Log entry: mean nearest-neighbour distance and electron affinity of films that contain oxygen

Table of mean nearest-neighbour distance and electron affinity for 11 films that contain oxygen. The calculations were done in the unnamed plane-wave code with LDA.

| crystal | crystal structure | film | mean nearest-neighbour distance (Å) | electron affinity (eV) |
|---|---|---|---|---|
| LuTaO4(010) | Pc | 15.1 Å | 1.96 | 3.959 |
| SnSiO4(010) | Cmmm | 6.4 Å | 1.83 | 6.021 |
| Bi2SeO2(100) | I4/mmm | 7.7 Å | 2.29 | 3.676 |
| Ag2O(111) | Pn-3m | 10.7 Å | 2.01 | 4.825 |
| TiO2(001) | rutile | 11.7 Å | 1.80 | 4.097 |
| GaCuO2(10-10) | P6_3/mmc | 7.6 Å | 1.84 | 4.505 |
| HfO2(100) | P4_2/nmc | 19.5 Å | 2.03 | 2.179 |
| Ga2O3(001) | C2/m | 5.6 Å | 1.81 | 5.523 |
| MgV2O6(110) | C2/m | 12.7 Å | 1.73 | 5.076 |
| GeO2(0001) | P3_121 | 5.6 Å | 1.69 | 6.129 |
| LaYO3(001) | C2/m | 11.4 Å | 2.25 | 1.780 |

The electron affinity of GeO2(0001) is largest in the table at 6.129 eV, while that of LaYO3(001) is smallest at 1.780 eV. In most cases the crystal with the larger electron affinity has the smaller mean nearest-neighbour distance. Compare SnSiO4(010) with TiO2(001): electron affinity is 6.021 eV and 4.097 eV, mean nearest-neighbour distance is 1.83 Å and 1.80 Å. So SnSiO4(010) has the larger electron affinity but the larger mean nearest-neighbour distance.